The table below lists the elastic constant C33, Debye temperature and Poisson's ratio of 13 crystals of three elements, all calculated with PBEsol in Quantum ESPRESSO 7.5.

```
crystal  structure  C33 (GPa)  elastic Debye temperature (K)  Poisson's ratio
AlBN2          R3m     673.38                        1070.01             0.26
HfGeO4     P-42_1m     472.46                         564.75             0.28
B2AsN        P-4m2     447.28                         935.63             0.17
ScAl5N6         R3     247.43                         796.28             0.28
ZnNiCu2     P4/mmm     235.62                         422.99             0.31
TiSiSe      P4/nmm     182.53                         541.08             0.20
LiInO2        R-3m     144.70                         431.01             0.30
BeMoO4         I-4     105.93                         419.30             0.35
ZnHgSe2      P-4m2      75.10                         191.13             0.35
YTlTe2        R-3m      60.64                         183.32             0.25
CdPtF6         R-3      60.56                         215.16             0.28
SrAsH          R3m      56.83                         271.71             0.25
NaLiBr2     P4/mmm      50.38                         240.44             0.25
```

The highest elastic constant C33 in the table belongs to AlBN2, at 673.38 GPa, while NaLiBr2 has the lowest, at 50.38 GPa. The Debye temperature and the elastic constant C33 broadly rise together: a higher Debye temperature usually comes with a higher elastic constant C33. SrAsH and ZnHgSe2 run against this tendency. Although the Debye temperature of SrAsH is higher, 271.71 K as against 191.13 K, its elastic constant C33 (56.83 GPa) is lower than that of ZnHgSe2 (75.10 GPa). The mean elastic constant C33 is 456.03 GPa among the 3 crystals that contain nitrogen and 144.47 GPa among those that do not.